**Maximum atomic spin moment and lattice parameter a of crystals of space group Cmce that contain fluorine**

The maximum atomic spin moment and lattice parameter a tabulated here were calculated for 9 crystals of space group Cmce that contain fluorine. The calculations used PBE+U and were run in VASP. The mean atomic mass listed here requires no calculation beyond averaging the atomic masses in the formula.

```
crystal	max. spin moment of an atom (μB)	mean atomic mass (u)	a (Å)
Eu2FeF6	6.74	52.6	17.04
Ba2FeF6	3.77	49.4	16.32
Ba2MnF6	4.66	49.3	17.90
NiPd2F6	1.83	42.8	16.44
Sr2MnF6	4.65	38.2	16.00
Co2PdF6	2.78	37.6	15.47
Ca2CoF6	2.80	28.1	16.16
Ca2MnF6	4.65	27.7	14.95
KMnF5	2.95	27.0	11.41
```

As a rule, though not without exceptions, the crystals with a larger lattice parameter a are also those with a higher mean atomic mass. Ba2MnF6 and Eu2FeF6 illustrate an exception: the lattice parameter a of Ba2MnF6 (17.90 Å) is larger than that of Eu2FeF6 (17.04 Å), but the mean atomic mass of Ba2MnF6 (49.3 u) is lower than that of Eu2FeF6 (52.6 u). A near match in lattice parameter a, 16.32 Å for Ba2FeF6 and 16.16 Å for Ca2CoF6, does not carry over to the mean atomic mass, which is 49.4 u and 28.1 u respectively. Along the series Ca2MnF6 14.95 Å, Sr2MnF6 16.00 Å, Ba2MnF6 17.90 Å, in which a single element is replaced by the one below it in the same group, the lattice parameter a rises at every step. The lattice parameter a ranges from 11.41 Å for KMnF5 up to 17.90 Å for Ba2MnF6.